Table: maximum atomic spin moment and maximum gap near the Fermi level of point defects in crystals that contain oxygen

The 10 point defects in crystals that contain oxygen in the following table were each treated with LDA in VASP 6.6.1, and the table shows the calculated maximum atomic spin moment and maximum gap near the Fermi level. Before these calculations, all structures were relaxed using PBE.

```
crystal    crystal structure                                      defect  max. spin moment of an atom (μB)  max. gap near the Fermi level (eV)
Zr3GeO8                I-42m  Zr vacancy (8-fold site), cell of 23 atoms                              0.00                               4.182
Al4GeO8                 C2/m                                    12.5% Zn                              0.17                               3.311
PbO                        –         Pb vacancy, sheet, cell of 35 atoms                              0.10                               2.349
YAl3O6                  C2/m  Al vacancy (6-fold site), cell of 29 atoms                              0.34                               4.457
MnAlO3                   P-1                Al vacancy, cell of 29 atoms                              3.38                               0.426
BaO2                  I4/mmm                Ba vacancy, cell of 23 atoms                              0.29                               2.160
GeSnO4                Pmn2_1                Sn vacancy, cell of 23 atoms                              0.58                               0.778
LuBi2ClO4             P4/mmm                                      25% Ti                              0.67                               1.766
LiO                 P6_3/mmc  Li vacancy (site 2 of 2), cell of 31 atoms                              0.13                               1.838
LaNbO4                I4_1/a                  Ba-doped, cell of 24 atoms                              0.08                               4.059
```

Of the crystals in the table, the Al vacancy in YAl3O6 has the largest maximum gap near the Fermi level (4.457 eV) and the Al vacancy in MnAlO3 the smallest maximum gap near the Fermi level (0.426 eV). Crystals with a larger maximum gap near the Fermi level tend to have a smaller maximum atomic spin moment, although the trend is not perfect. The trend does not hold everywhere. Compare the Al vacancy in YAl3O6 and the Pb vacancy in PbO, with a maximum gap near the Fermi level of 4.457 eV and 2.349 eV respectively. Although the Al vacancy in YAl3O6 has the larger maximum gap near the Fermi level, its maximum atomic spin moment of 0.34 μB is larger than the 0.10 μB found for the Pb vacancy in PbO.